### Calculated values of mean nearest-neighbour distance, minimum direct gap and surface energy across films with (110) faces that contain selenium

For 7 films with (110) faces that contain selenium, the mean nearest-neighbour distance, minimum direct gap and surface energy were calculated with LDA using VASP, and the results are collected in the table below.

```
crystal        crystal structure    film  mean nearest-neighbour distance (Å)  minimum direct gap (eV)  surface energy (J/m²)
BeSe(110)            zinc blende   3.6 Å                                2.112                     3.89                    0.6
Sb4Te5Se(110)               C2/m  14.2 Å                                2.852                     0.19                    0.4
Cd2SeS(110)               P4/mmm   5.5 Å                                2.636                     1.53                    0.4
PbSe(110)              rock salt  17.4 Å                                2.880                     0.54                    0.5
SnSeS(110)                I4_1md  10.6 Å                                2.560                     0.46                    0.4
GaCuSe2(110)               I-42d   3.9 Å                                2.320                     1.87                    0.5
ZnSe(110)            zinc blende   9.8 Å                                2.379                     1.76                    0.5
```

BeSe(110) tops the table for minimum direct gap with 3.89 eV, while Sb4Te5Se(110) comes last with 0.19 eV. Sorting the table by mean nearest-neighbour distance shows the minimum direct gap generally decreasing, with some exceptions. Cd2SeS(110) and SnSeS(110) go against this tendency. Cd2SeS(110) has the larger mean nearest-neighbour distance (2.636 Å against 2.560 Å), yet its minimum direct gap is larger (1.53 eV against 0.46 eV).